**Net spin moment per atom and ionisation energy of single layers**

Here we look at 8 single layers. For each one, the net spin moment per atom and ionisation energy were computed with r2SCAN, using VASP 6.6.1, and the results are collected in the table. Before these calculations, the crystal structures had been relaxed with a different method, PBE.

| crystal | net moment per atom (μB) | ionisation energy (eV) |
|---|---|---|
| MnSb2Te2Se2 | 0.714 | 5.206 |
| CrCo3S4Br4 | 0.251 | 6.170 |
| La2MnTe2Se2 | 0.714 | 6.349 |
| CrSBr | 1.000 | 6.594 |
| MnCl3 | 0.250 | 6.779 |
| CoCl2 | 1.000 | 6.969 |
| CrBr3 | 0.750 | 7.043 |
| FeCl3 | 0.000 | 7.962 |

Plotting net spin moment per atom against ionisation energy for these crystals would give no clear trend.